**Computed formation energy, volume per atom and density of states near the Fermi level across crystals that contain zirconium**

For 10 crystals that contain zirconium we calculated the formation energy, volume per atom and density of states near the Fermi level with PBEsol in GPAW, and the results are in the table below. The mean atomic mass is simply derived from the formula, so it does not depend on the calculations.

```
crystal     structure  mean atomic mass (u)  formation energy (eV/atom)  volume per atom (Å³)  DOS within 0.2 eV of the Fermi level (states/eV per atom)
ZrCuH6           R-3m                    20                     -0.0503                   6.4                                                       0.16
ZrTi3N4         P-6m2                    36                     -1.7864                   9.9                                                       0.33
ZrVN2           P-6m2                    43                     -1.3989                  10.0                                                       0.49
ZrHf2TiN4        Cmmm                    69                     -1.8933                  11.0                                                       0.35
BaCaZrNbO6      F-43m                    46                     -3.0734                  13.6                                                       0.20
Zr4CN2          I-4m2                    58                     -1.4148                  13.8                                                       0.61
ZrPtSi2        Pmn2_1                    86                     -0.7881                  15.5                                                       0.28
ZrTa3Si4         Pmm2                    93                     -0.3742                  16.2                                                       0.45
SrZrPt4         F-43m                   160                     -0.6882                  18.2                                                       0.48
ZrTe             Pnma                   109                     -0.9633                  23.6                                                       0.39
```

There is a rough trend that the mean atomic mass is higher where the volume per atom is larger. The trend breaks for BaCaZrNbO6 and ZrHf2TiN4. BaCaZrNbO6 has a volume per atom of 13.6 Å³ and ZrHf2TiN4 one of 11.0 Å³, yet the mean atomic mass is 46 u for BaCaZrNbO6 and 69 u for ZrHf2TiN4, so lower for BaCaZrNbO6. In terms of volume per atom, ZrCuH6 sits at the low end with 6.4 Å³ and ZrTe at the high end with 23.6 Å³. The mean volume per atom is 11.2 Å³ for the 4 crystals that contain nitrogen and 15.6 Å³ for all other crystals in the table.